### Crystals of space group Pm that contain sulfur: mean nearest-neighbour distance, density and formation energy

For 14 crystals of space group Pm that contain sulfur, I calculated mean nearest-neighbour distance, density and formation energy with rev-vdW-DF2 in VASP, and the table collects them. The column for mean atomic mass doesn't depend on the calculations at all, only on the formula.

```
crystal,mean atomic mass (u),mean nearest-neighbour distance (Å),density (g/cm³),formation energy (eV/atom)
Ti2Sn2Se3S5,61,2.507,4.5,-0.830
NbSn3S8,59,2.528,4.3,-0.644
Mo4Te3Se3S2,89,2.570,6.8,-0.487
WMo3S8,61,2.417,5.5,-0.845
Ge4AsS2Cl,58,2.451,4.3,-0.290
Ge3SnTeSeS2,76,2.531,5.1,-0.304
Ti4Te6SeS,89,2.680,5.8,-0.746
Hf2TeSe2S,112,2.638,7.3,-1.302
Ge4SeS3,58,2.472,4.5,-0.356
Nb4Te5S3,92,2.612,6.3,-0.696
Zr2Sn2Se3S5,68,2.592,4.7,-0.953
Sn4Se3S,93,2.740,5.8,-0.503
Hf2Sn2Se3S5,83,2.585,5.7,-0.960
Mo4Te5SeS2,97,2.558,7.0,-0.470
```

By and large, the density is higher for crystals whose mean atomic mass is higher. Compare Sn4Se3S with Mo4Te3Se3S2: Sn4Se3S has the higher mean atomic mass, 93 u against 89 u, while its density of 5.8 g/cm³ is lower than the 6.8 g/cm³ of Mo4Te3Se3S2. Density is mean atomic mass over volume per atom. For Sn4Se3S the volume per atom is 26.60 Å³, for Mo4Te3Se3S2 it is 21.81 Å³, and this difference is large enough that Sn4Se3S comes out less dense despite its heavier atoms.